## Work function, surface energy, mean nearest-neighbour distance and net spin moment per atom for a set of films that contain iron

We calculated the work function, surface energy, mean nearest-neighbour distance and net spin moment per atom of 7 films that contain iron with PBEsol in VASP, and the table summarizes the results.

```
crystal          crystal structure    film  work function (eV)  surface energy (J/m²)  mean nearest-neighbour distance (Å)  net moment per atom (μB)
Mn3FeTe4(10-10)              P-3m1  10.6 Å               4.599                  0.668                                 2.63                     1.567
FePt(101)                   P4/mmm  13.1 Å               5.152                  2.110                                 2.62                     1.641
GaFe3(110)                   Fm-3m   8.0 Å               4.803                  2.249                                 2.42                     1.681
AlFe(110)                CsCl type   6.0 Å               4.808                  2.379                                 2.45                     0.784
FeCo2(0001)                  P-3m1  12.1 Å               5.156                  2.589                                 2.45                     1.928
FeB4(001)                     Pnnm   6.0 Å               5.441                  2.859                                 1.72                     0.101
FeB(001)                      Pnma   7.9 Å               4.849                  3.345                                 1.91                     0.797
```

The surface energy and the mean nearest-neighbour distance tend to move in opposite directions here: a higher surface energy usually comes with a smaller mean nearest-neighbour distance. The trend does not hold for FeCo2(0001) and GaFe3(110). The surface energy is 2.589 J/m² for FeCo2(0001) and 2.249 J/m² for GaFe3(110), while the mean nearest-neighbour distance is 2.45 Å and 2.42 Å respectively, so the mean nearest-neighbour distance of FeCo2(0001) is larger.